### Computed net spin moment per atom, density and mean nearest-neighbour distance of crystals that contain platinum

Listed are 16 crystals that contain platinum with their net spin moment per atom, density and mean nearest-neighbour distance, as calculated in the unnamed plane-wave code with PBE. The mean atomic mass needed no calculation beyond the formula.

```
crystal                mean atomic mass (u)  net moment per atom (μB)  density (g/cm³)  mean nearest-neighbour distance (Å)
MnPtSb (I-4m2)                        123.9                       0.0             10.1                               2.7086
K4MnPtF12 (R-3m)                       35.2                       0.2              3.5                               2.1355
FeNi3PtRu3 (P-4m2)                     91.3                       0.3             11.9                               2.5676
FePd6Pt (Cmcm)                        111.2                       0.7             12.3                               2.7386
Fe2Pd3Pt3 (Fmm2)                      127.0                       1.0             14.3                               2.7136
Fe2Ni5Pt (Pmmm)                        75.0                       1.2             10.5                               2.5185
FePdPt (Cm)                           119.1                       1.3             13.6                               2.6151
FeCoNiPt (R3m)                         92.1                       1.3             12.1                               2.5242
MnFeCo2Ni2Pt2 (P4mm)                   92.0                       1.4             12.1                               2.5241
FeCoNiPt (P4mm)                        92.1                       1.4             12.2                               2.4804
Fe2Co3Pt3 (R3m)                       109.2                       1.5             13.6                               2.5587
Fe2Co3Pt (Cmmm)                        80.6                       1.9             10.9                               2.4496
MnFe3CoPt3 (P-4m2)                    108.3                       1.9             13.2                               2.6241
Fe3Co2Pt (P2/m)                        80.1                       2.1             10.7                               2.4829
Fe6Co4NiPt (C2/m)                      68.7                       2.1              9.5                               2.4669
GdPtBi (half-Heusler)                 187.1                       2.3             11.9                               2.9411
```

A tendency showed between mean nearest-neighbour distance and mean atomic mass: the two mostly rose together. Against this tendency, FeNi3PtRu3 had a larger mean nearest-neighbour distance than FeCoNiPt (P4mm) (2.5676 Å and 2.4804 Å) but a lower mean atomic mass (91.3 u and 92.1 u). At the top of the range in mean nearest-neighbour distance stood GdPtBi with 2.9411 Å, and at the bottom K4MnPtF12 with 2.1355 Å.